### Screening of films that contain ruthenium: work function and mean nearest-neighbour distance

Listed below are the work function and mean nearest-neighbour distance of 7 films that contain ruthenium, as obtained from calculations at the LDA level with Quantum ESPRESSO 7.5.

| crystal | crystal structure | film | work function (eV) | mean nearest-neighbour distance (Å) |
|---|---|---|---|---|
| ZrAl2Ru3(110) | – | 12 Å, Zr at the surface | 4.627 | 2.550 |
| Al2CoRu(100) | P2_1 | 9.3 Å | 4.699 | 2.377 |
| TiRu(110) | CsCl type | 6.4 Å | 4.890 | 2.568 |
| AlRu(110) | – | 12 Å, Al at the surface | 4.986 | 2.548 |
| Fe4Ni3Ru2(10-10) | – | 10 Å, Ru at the surface | 5.024 | 2.346 |
| TaRuO4(100) | Cmmm | 6.4 Å | 5.141 | 1.903 |
| RhRu2(111) | – | 13 Å, Rh at the surface | 5.346 | 2.613 |

Of all entries, RhRu2(111) has the largest mean nearest-neighbour distance and TaRuO4(100) the smallest mean nearest-neighbour distance, at 2.613 Å and 1.903 Å respectively. For the crystals listed, mean nearest-neighbour distance and work function appear to be unrelated, at least in any clear way.